### Crystals that contain arsenic compared by shear modulus and formation energy

The following table gathers the shear modulus and formation energy of 9 crystals that contain arsenic. All values come from calculations with PET-OMat-S, carried out in UPET.

| crystal | shear modulus (GPa) | formation energy (eV/atom) |
|---|---|---|
| ZnCdAs4 (F222) | 19.9 | -0.06 |
| CrNiAs (Pmm2) | 21.1 | -0.08 |
| In3AsP2 (Pm) | 29.3 | -0.23 |
| Ga4In4SbAs5P2 (Fmm2) | 30.1 | -0.24 |
| Ni2AsPS2 (P2_1) | 59.9 | -0.35 |
| Al5GaAs3P3 (P3m1) | 43.0 | -0.52 |
| HfTiCuAs3 (Pmm2) | 40.1 | -0.57 |
| TaNb3As2P2 (Cm) | 97.5 | -0.79 |
| TiAs (rock salt) | 49.9 | -0.82 |

The table suggests that the formation energy generally runs against the shear modulus: crystals whose shear modulus is higher mostly have a formation energy that is lower. Ni2AsPS2 is one case that doesn't fit. Its shear modulus of 59.9 GPa is higher than the 40.1 GPa of HfTiCuAs3. Its formation energy of -0.35 eV/atom is higher than the -0.57 eV/atom of HfTiCuAs3.